# The change in volume per atom, density of states near the Fermi level and distance to the site's neighbours of point defects in crystals that contain gallium

The values in the table are the change in volume per atom, density of states near the Fermi level and distance to the site's neighbours of 7 point defects in crystals that contain gallium, each calculated with LDA in CP2K.

```
crystal     crystal structure    defect  change in volume (%)  DOS within 0.4 eV of the Fermi level (states/eV per atom)  mean distance to neighbours (Å)
GaGe2SbTe5               P3m1  12.5% In                 0.856                                                      0.311                             2.98
GaBSb2                    R3m    25% Sn                 3.129                                                      0.247                             2.70
Ga2Cu                  P4/mmm    25% Al                -0.045                                                      0.244                             2.63
Al2GaAs3                 Immm    25% Si                -0.689                                                      0.395                             2.56
Ga3Sb2P                  P3m1  8.33% Ge                 0.765                                                      0.181                             2.55
GaIn5As3N3               P31m  6.67% Ge                -0.347                                                      0.208                             2.46
Ga3SbP2                  P3m1  8.33% Zn                -0.940                                                      0.088                             2.35
```

The density of states near the Fermi level and the distance to the site's neighbours tended to go up together in this table. One exception was Al2GaAs3 with 25% Si compared with GaBSb2 with 25% Sn. Its density of states near the Fermi level was higher, at 0.395 states/eV per atom versus 0.247 states/eV per atom, but its distance to the site's neighbours, at 2.56 Å, was smaller than the 2.70 Å of GaBSb2 with 25% Sn.